We calculated the mean nearest-neighbour distance and c-axis product of resistivity and mean free path of 11 crystals that contain silver with PBEsol, using the unnamed plane-wave code, and collect the results in the table below.

<table>
<tr><th>crystal</th><th>mean nearest-neighbour distance (Å)</th><th>c-axis product of resistivity and mean free path (×10⁻¹⁶ Ω m²)</th></tr>
<tr><td>AgIrRuMo (P3m1)</td><td>2.67</td><td>14.684</td></tr>
<tr><td>GaAg2Au (P-6m2)</td><td>2.79</td><td>13.797</td></tr>
<tr><td>AgPd (WC type)</td><td>2.78</td><td>12.748</td></tr>
<tr><td>InAg (P-3m1)</td><td>2.87</td><td>11.761</td></tr>
<tr><td>Ag3Sb (P-3m1)</td><td>2.87</td><td>11.753</td></tr>
<tr><td>CaAg2Ge2 (I4/mmm)</td><td>2.66</td><td>11.431</td></tr>
<tr><td>Al5Ag (P4/mmm)</td><td>2.82</td><td>10.297</td></tr>
<tr><td>In2Cu3Ag (P3m1)</td><td>2.63</td><td>9.327</td></tr>
<tr><td>AlCuAg (P3m1)</td><td>2.59</td><td>9.115</td></tr>
<tr><td>AlAg5 (P-62m)</td><td>2.82</td><td>8.674</td></tr>
<tr><td>Al3Ag (I4/mmm)</td><td>2.85</td><td>7.278</td></tr>
</table>

The mean nearest-neighbour distance does not follow the c-axis product of resistivity and mean free path in any clear way across the table. Averaged over the 4 crystals that contain aluminium, the c-axis product of resistivity and mean free path is 8.841 ×10⁻¹⁶ Ω m², against 12.214 ×10⁻¹⁶ Ω m² for the others.